### Young's modulus and mean nearest-neighbour distance for a set of crystals that contain barium

We report calculated Young's modulus and mean nearest-neighbour distance for 14 crystals that contain barium. Calculations used SevenNet-l3i5 in SevenNet.

| crystal | structure | Young's modulus (GPa) | mean nearest-neighbour distance (Å) |
|---|---|---|---|
| Ba4ZrHf2SnO12 | I4/mmm | 231.8 | 2.2717 |
| Ba3TiSn2O9 | P-3m1 | 229.3 | 2.2164 |
| BaSrZr2O6 | Fm-3m | 220.2 | 2.2885 |
| Ba2SrZr3O9 | P4/mmm | 217.6 | 2.2850 |
| Ba3HfNb2O9 | P4/mmm | 206.6 | 2.2534 |
| Ba2ScBiO6 | P4/mmm | 174.7 | 2.2793 |
| Ba2SrZr3O9 | Amm2 | 161.5 | 2.2494 |
| BaCuIrAs2 | I-4m2 | 56.9 | 2.6631 |
| BaSr3Cl4F4 | I4mm | 51.5 | 2.7397 |
| BaCoCuAs2 | I-4m2 | 48.6 | 2.6022 |
| BaAl2 | cubic Laves | 47.3 | 3.2029 |
| Ba3Na3Bi2P | P-6 | 36.4 | 3.3151 |
| Ba6GaBiO2 | P4/mmm | 32.9 | 2.9883 |
| BaZnSeO | Pm | 30.6 | 2.2805 |

Ba3Na3Bi2P has the largest mean nearest-neighbour distance in the table (3.3151 Å), and Ba3TiSn2O9 has the smallest mean nearest-neighbour distance (2.2164 Å). In most cases the Young's modulus is lower where the mean nearest-neighbour distance is larger. BaSr3Cl4F4 deviates from this trend: its mean nearest-neighbour distance (2.7397 Å) exceeds that of BaZnSeO (2.2805 Å), yet its Young's modulus (51.5 GPa) is higher than that of BaZnSeO (30.6 GPa). Another exception concerns BaSrZr2O6 and Ba2SrZr3O9 (Amm2). Although BaSrZr2O6 has the larger mean nearest-neighbour distance of the two (2.2885 Å against 2.2494 Å), the Young's modulus of BaSrZr2O6 is higher (220.2 GPa against 161.5 GPa). Ba2SrZr3O9 (Amm2) and BaZnSeO have nearly equal mean nearest-neighbour distance (2.2494 Å and 2.2805 Å) but clearly different Young's modulus (161.5 GPa and 30.6 GPa).